Here 13 crystals that contain oxygen are set out with their band gap, mean nearest-neighbour distance and density. None of these figures is measured: each was computed with PBE in VASP.

| crystal | structure | band gap (eV) | mean nearest-neighbour distance (Å) | density (g/cm³) |
|---|---|---|---|---|
| Sr2ZrGeO6 | Fm-3m | 4.09 | 2.118 | 5.64 |
| Mg3As2O8 | P2_1/c | 3.66 | 1.785 | 3.23 |
| RbLaZr2O6 | P4/mmm | 2.97 | 2.248 | 5.75 |
| ScTaO4 | P-4m2 | 2.57 | 2.024 | 7.41 |
| PbTiO3 | Imma | 1.58 | 2.125 | 8.05 |
| ScBiO3 | P3m1 | 1.30 | 2.224 | 7.27 |
| Ti2MnZnO6 | R3 | 1.16 | 1.927 | 4.79 |
| YTlO3 | R32 | 1.04 | 2.246 | 7.54 |
| CaNi2O4 | I4_1/a | 0.35 | 1.918 | 4.50 |
| ZnO | P6_422 | 0.27 | 2.035 | 6.08 |
| LaNbSn2O6 | P4/mmm | 0.00 | 2.259 | 5.72 |
| TiNbO4 | P-4m2 | 0.00 | 1.964 | 5.37 |
| MgCoO2 | R3m | 0.00 | 1.968 | 4.03 |

Of all the crystals listed, PbTiO3 has the highest density (8.05 g/cm³) and Mg3As2O8 the lowest (3.23 g/cm³). The density and the mean nearest-neighbour distance broadly rise together: the crystals with a higher density are, for the most part, those with a larger mean nearest-neighbour distance. Compare ScTaO4 with LaNbSn2O6. The density of ScTaO4 is higher (7.41 g/cm³ against 5.72 g/cm³), while its mean nearest-neighbour distance is smaller (2.024 Å against 2.259 Å).